Crystals that contain iron compared by densities of states near the Fermi level

For 13 crystals that contain iron we computed the densities of states near the Fermi level at the r2SCAN+rVV10 level in the unnamed plane-wave code. The results are given in the following table. All calculations start from structures relaxed with PBE. The mean atomic mass column is derived from the formula alone and is not part of the computed results.

| crystal | structure | mean atomic mass (u) | DOS within 0.2 eV of the Fermi level (states/eV per atom) |
|---|---|---|---|
| Fe4Co3Pt | P4/mmm | 74 | 0.693 |
| Fe3CoNiPd | Amm2 | 65 | 0.857 |
| FeNi3 | Pmmn | 58 | 0.698 |
| Fe4Co3Ni | P4/mmm | 57 | 0.723 |
| Fe3Co2Ni | P-3m1 | 57 | 1.120 |
| Fe2CoNi | Cm | 57 | 0.682 |
| Fe3RuN | C2 | 57 | 0.717 |
| MnFeNi | I4mm | 56 | 0.559 |
| Fe4Ni | I4/m | 56 | 0.622 |
| Ti4CrFe2Ni | R3m | 52 | 0.547 |
| Sr2HfFeO6 | Fm-3m | 51 | 0.145 |
| LaYFe2O6 | P4/mmm | 44 | 0.305 |
| SrFe2SnO6 | P4/mmm | 41 | 0.270 |

The highest density of states near the Fermi level in the table belongs to Fe3Co2Ni (1.120 states/eV per atom), and the lowest to Sr2HfFeO6 (0.145 states/eV per atom). Crystals with a higher mean atomic mass tend to have a higher density of states near the Fermi level as well, though not in every case. The trend does not hold for Fe4Co3Pt and Fe3Co2Ni. The mean atomic mass is 74 u for Fe4Co3Pt and 57 u for Fe3Co2Ni, while the density of states near the Fermi level is 0.693 states/eV per atom for Fe4Co3Pt, which is lower than the 1.120 states/eV per atom of Fe3Co2Ni. On average, the density of states near the Fermi level is 0.240 states/eV per atom for the 3 crystals that contain oxygen and 0.722 states/eV per atom for all others. A good pair to compare is Ti4CrFe2Ni and Sr2HfFeO6. Their mean atomic masses are close, at 52 u and 51 u, while their densities of states near the Fermi level are well apart, at 0.547 states/eV per atom and 0.145 states/eV per atom.